### Calculated band gaps for crystals of three elements

The table lists band gaps for 10 crystals of three elements, calculated with r2SCAN+rVV10 in the unnamed code. Before the calculations, each structure was relaxed using rVV10. The mean atomic mass is not a calculated result. It follows from the formula.

<table>
<tr><th>crystal</th><th>structure</th><th>mean atomic mass (u)</th><th>band gap (eV)</th></tr>
<tr><td>AlB3N4</td><td>Imm2</td><td>14</td><td>3.48</td></tr>
<tr><td>Na2TeO3</td><td>Pma2</td><td>37</td><td>2.75</td></tr>
<tr><td>AlBN2</td><td>Cm</td><td>16</td><td>1.26</td></tr>
<tr><td>AlBAs2</td><td>Amm2</td><td>47</td><td>0.80</td></tr>
<tr><td>Cd3Sn5O8</td><td>Cm</td><td>66</td><td>0.47</td></tr>
<tr><td>GePbSe2</td><td>P4mm</td><td>109</td><td>0.21</td></tr>
<tr><td>Mn2Pb2Te5</td><td>P-3m1</td><td>129</td><td>0.00</td></tr>
<tr><td>VNi3Te8</td><td>C2/m</td><td>104</td><td>0.00</td></tr>
<tr><td>V2Ge2Te5</td><td>P-3m1</td><td>98</td><td>0.00</td></tr>
<tr><td>AlBSb2</td><td>Amm2</td><td>70</td><td>0.00</td></tr>
</table>

As a rule, the entries with larger band gaps show lower mean atomic masses. Compare GePbSe2 with AlBSb2: band gap 0.21 eV and 0.00 eV, mean atomic mass 109 u and 70 u. Here the larger band gap comes with the higher mean atomic mass.